# Band gaps for a set of crystals of space group C2/m that contain oxygen

Listed below are 7 crystals of space group C2/m that contain oxygen together with their band gaps, as calculated in VASP at the SCAN level. We take the structures as relaxed with PBEsol, a separate method from the one behind the tabulated values. The mean atomic mass is simply read off from the formula of each crystal, not obtained from the calculations.

| crystal | band gap (eV) | mean atomic mass (u) |
|---|---|---|
| Li2TaNbO6 | 4.114 | 38.37 |
| Ga2InCu3O6 | 0.953 | 45.07 |
| ScInO3 | 3.475 | 41.55 |
| NbMo3O8 | 0.000 | 42.40 |
| AlRuBi2O6 | 0.000 | 64.20 |
| ScGaO3 | 4.061 | 32.54 |
| ScAlO3 | 4.831 | 23.99 |

Consider ScAlO3 4.831 eV, ScGaO3 4.061 eV, ScInO3 3.475 eV. Here a single element moves down its group, and with each step the band gap becomes smaller. As a general trend, a crystal with a larger band gap tends to have a lower mean atomic mass. The trend does not hold for Li2TaNbO6 and ScGaO3. Although the band gap of Li2TaNbO6 is larger (4.114 eV against 4.061 eV), its mean atomic mass of 38.37 u is higher than the 32.54 u of ScGaO3. Of the crystals in the table, 3 contain scandium. Their band gap averages 4.122 eV, against 1.267 eV for the others.